PET-OMat-S calculations in UPET supply the maximum zone-centre phonon frequency without LO shift and bulk modulus for the 10 crystals of space group Cm of this table.

| crystal | max. phonon at Γ, no LO shift (cm⁻¹) | bulk modulus (GPa) |
|---|---|---|
| Mn5Fe5Si2B4 | 599.35 | 196 |
| Ge5C3 | 923.21 | 106 |
| AlInBAs3 | 579.52 | 71 |
| Al2GaIn2P5 | 422.76 | 71 |
| Si4Ge7Sn | 438.06 | 62 |
| Ga4SbAs2P | 329.81 | 57 |
| MgMnTeSe | 240.09 | 55 |
| Hg5SeS4 | 260.45 | 47 |
| SiSnPb | 409.10 | 39 |
| BiAsSe4 | 218.82 | 29 |

Ge5C3 has the highest maximum zone-centre phonon frequency without LO shift in the table (923.21 cm⁻¹). The lowest belongs to BiAsSe4 (218.82 cm⁻¹). The bulk modulus and the maximum zone-centre phonon frequency without LO shift mostly rise together across the table. MgMnTeSe runs against this: its bulk modulus is higher than that of SiSnPb (55 GPa against 39 GPa), yet its maximum zone-centre phonon frequency without LO shift is lower (240.09 cm⁻¹ against 409.10 cm⁻¹). A mean maximum zone-centre phonon frequency without LO shift of 239.79 cm⁻¹ holds for the 3 crystals that contain selenium, and one of 528.83 cm⁻¹ for the others.